**Computed lattice parameter a and density of states near the Fermi level for a set of crystals of space group Cmmm that contain nitrogen**

This section collects the lattice parameter a and density of states near the Fermi level of 12 crystals of space group Cmmm that contain nitrogen. Every value was obtained from PBEsol calculations carried out in SIESTA.

```
crystal     a (Å)  DOS within 0.2 eV of the Fermi level (states/eV per atom)
Nb2Al2CN3  6.0328                                                      0.249
ZrHf3N4    6.3904                                                      0.291
Ta2Nb2CN3  6.2500                                                      0.372
Zr3NbN4    6.3911                                                      0.373
Ti2Nb2CN3  6.1201                                                      0.391
ZrTi3N4    6.0962                                                      0.403
Nb2W2CN3   6.1647                                                      0.517
Nb2V2CN3   6.0735                                                      0.573
ZrV3N4     5.9459                                                      0.670
Mn2Co2N    5.6631                                                      0.724
ZrRu3N4    5.6711                                                      0.923
Fe2Ni2N    5.9909                                                      1.053
```

On the whole, the density of states near the Fermi level runs against the lattice parameter a, with crystals of larger lattice parameter a mostly showing a lower density of states near the Fermi level. Comparing Nb2W2CN3 with Nb2Al2CN3 shows a departure from the tendency: Nb2W2CN3 has the larger lattice parameter a (6.1647 Å versus 6.0328 Å) but the higher density of states near the Fermi level (0.517 states/eV per atom versus 0.249 states/eV per atom). Fe2Ni2N and Mn2Co2N also go against the tendency. Although the lattice parameter a of Fe2Ni2N is larger (5.9909 Å compared with 5.6631 Å for Mn2Co2N), its density of states near the Fermi level of 1.053 states/eV per atom is higher than the 0.724 states/eV per atom found for Mn2Co2N.